This table covers 7 crystals that contain tellurium. Their volume per atom, formation energy and density come from PBEsol calculations run in VASP.

```
crystal       structure  volume per atom (Å³)  formation energy (eV/atom)  density (g/cm³)
Zn5TeS4             R3m                20.854                       −0.68              4.6
Sc2GeTe2Se2        R-3m                27.627                       −0.54              4.9
Zn4TeSe2S          P3m1                22.930                       −0.59              5.2
Cd6TeSe5             R3                29.172                       −0.52              5.7
Ge2Bi2Te3SeS         Cm                28.936                       −0.15              6.7
TlBiTeSe            R3m                31.232                       −0.34              8.2
Pt2Te3Se           C2/m                23.161                       −0.40             10.2
```

The volume per atom ranges from 20.854 Å³ for Zn5TeS4 to 31.232 Å³ for TlBiTeSe. Crystals with a higher formation energy mostly have a larger volume per atom as well.

Ge2Bi2Te3SeS and Cd6TeSe5 run against this tendency: Ge2Bi2Te3SeS has the higher formation energy (−0.15 eV/atom against −0.52 eV/atom), yet its volume per atom is smaller, 28.936 Å³ against 29.172 Å³. Of the crystals listed, 3 contain sulfur. Their mean volume per atom is 24.240 Å³, while that of the others is 27.798 Å³.